Table of distance to the site's neighbours and change in volume per atom for point defects in crystals that contain selenium

The distance to the site's neighbours and change in volume per atom given below were computed for 10 point defects in crystals that contain selenium at the vdW-DF-cx level, with SIESTA 5.4.2 used for all runs.

| crystal | crystal structure | defect | mean distance to neighbours (Å) | change in volume (%) |
|---|---|---|---|---|
| PtSe2 | CdI2 type | Lu-doped, cell of 27 atoms | 2.7402 | 6.773 |
| NbWSe4 | P-6m2 | Sb-doped, cell of 24 atoms | 2.7644 | 3.427 |
| Mg5ZnSe6 | Cmmm | 8.33% Br | 2.8813 | 1.647 |
| Zn2SeS | P3m1 | 5.56% Al | 2.3733 | 1.630 |
| GeSnTeSe | Pmn2_1 | 25% Bi, −3% biaxial strain in the (010) plane | 2.9886 | 0.265 |
| SnSeS | P3m1 | 12.5% Sb | 2.7792 | 0.201 |
| ZrSe2 | CdI2 type | 11.1% Lu, +0.75% biaxial strain in the (0001) plane | 2.7642 | -0.283 |
| W2TeSe3 | P3m1 | 16.7% Sb | 2.8122 | -0.380 |
| TaMoSe2S2 | P3m1 | 12.5% Cl, −1.5% biaxial strain in the (0001) plane | 2.4795 | -1.342 |
| InSe | P-6m2 | 25% Re | 2.4430 | -9.106 |

In terms of change in volume per atom, Lu-doped PtSe2 comes out on top with 6.773 %, and InSe with 25% Re at the bottom with -9.106 %. Within this table, change in volume per atom cannot be predicted from distance to the site's neighbours in any evident way.